We report the outward shift of the neighbours and maximum shift of a host atom of 6 aluminium vacancies in crystals that contain carbon. All values were computed with PBEsol in GPAW 26.7.0.

```
crystal    crystal structure                                                                  defect  mean outward shift of neighbours (Å)  max. shift of a host atom (Å)
ScAlTeC                  R3m                                            Al vacancy, cell of 27 atoms                                  0.54                          0.537
Al4C3                   R-3m                              Al vacancy (site 1 of 2), cell of 27 atoms                                  0.12                          0.136
Ti3AlC                 Pm-3m                                            Al vacancy, cell of 34 atoms                                  0.04                          0.071
Ti4AlAsC2              P-6m2                                            Al vacancy, cell of 31 atoms                                  0.00                          0.029
Ti4AlInC2              P-6m2  Al vacancy, −1.5% biaxial strain in the (0001) plane, cell of 31 atoms                                  0.00                          0.027
ScAl3C3             P6_3/mmc                              Al vacancy (3-fold site), cell of 41 atoms                                  0.00                          0.120
```

The Al vacancy in ScAlTeC has the largest maximum shift of a host atom in the table, at 0.537 Å. The Al vacancy in Ti4AlInC2 has the smallest, at 0.027 Å. Crystals with a larger maximum shift of a host atom tend to have a larger outward shift of the neighbours. The trend is not strict. Compare the Al vacancy in ScAl3C3 with the Al vacancy in Ti3AlC. The maximum shift of a host atom is larger for the Al vacancy in ScAl3C3 (0.120 Å against 0.071 Å). The outward shift of the neighbours is smaller for the Al vacancy in ScAl3C3 (0.00 Å against 0.04 Å). The mean maximum shift of a host atom is 0.042 Å over the 3 crystals that contain titanium. It is 0.264 Å over the remaining crystals.